We calculated the mean nearest-neighbour distance and work function of 9 films with (100) faces with PBE. The calculations used VASP. The table gives the results.

| crystal | crystal structure | film | mean nearest-neighbour distance (Å) | work function (eV) |
|---|---|---|---|---|
| LiAl3(100) | – | 10 Å, Al at the surface | 2.80 | 4.04 |
| Sn(100) | I4_1/amd | 11.9 Å | 3.01 | 4.04 |
| TiTaSi2(100) | Cmmm | 7.1 Å | 2.59 | 4.08 |
| NiPdGe2(100) | Pmn2_1 | 5.3 Å | 2.39 | 4.38 |
| CoGe(100) | – | 11 Å, Co at the surface | 2.36 | 4.48 |
| Ni2SiGe(100) | P2_1 | 14.0 Å | 2.36 | 4.56 |
| HfWO4(100) | Cmmm | 10.2 Å | 1.98 | 4.73 |
| CuAs2(100) | Pnnm | 4.7 Å | 2.35 | 4.89 |
| WSi2(100) | I4/mmm | 6.5 Å | 2.56 | 4.94 |

Crystals with a larger work function tend to have a smaller mean nearest-neighbour distance. WSi2(100) and CoGe(100) go against this trend. The work function of WSi2(100) is larger (4.94 eV against 4.48 eV). Yet its mean nearest-neighbour distance is larger: 2.56 Å against 2.36 Å.